Computed band gaps across a set of crystals that contain sulfur

This table reports the band gaps of 7 crystals that contain sulfur, calculated with rMGGAC using VASP. Structural relaxation had been carried out separately with r2SCAN+D3(BJ), prior to the calculations reported here. Unlike the other columns, the mean atomic mass comes from the formula alone, not from the calculations.

<table>
<tr><th>crystal</th><th>structure</th><th>mean atomic mass (u)</th><th>band gap (eV)</th></tr>
<tr><td>As2S3</td><td>Pnma</td><td>49.2</td><td>1.7</td></tr>
<tr><td>Ga2S5</td><td>C2/m</td><td>42.8</td><td>1.9</td></tr>
<tr><td>Ga2SeS4</td><td>C2/m</td><td>49.5</td><td>2.1</td></tr>
<tr><td>BeS</td><td>NiAs type</td><td>20.5</td><td>2.2</td></tr>
<tr><td>BeS</td><td>zinc blende</td><td>20.5</td><td>4.0</td></tr>
<tr><td>BeS</td><td>wurtzite</td><td>20.5</td><td>4.4</td></tr>
<tr><td>BeS</td><td>P-3m1</td><td>20.5</td><td>4.5</td></tr>
</table>

The smallest band gap is found for As2S3 (1.7 eV), the largest band gap for BeS (P-3m1) (4.5 eV). Crystals with a larger band gap tend to have a lower mean atomic mass. An exception is Ga2SeS4: its band gap (2.1 eV) is larger than that of As2S3 (1.7 eV), yet its mean atomic mass, 49.5 u, is higher than that of As2S3 (49.2 u).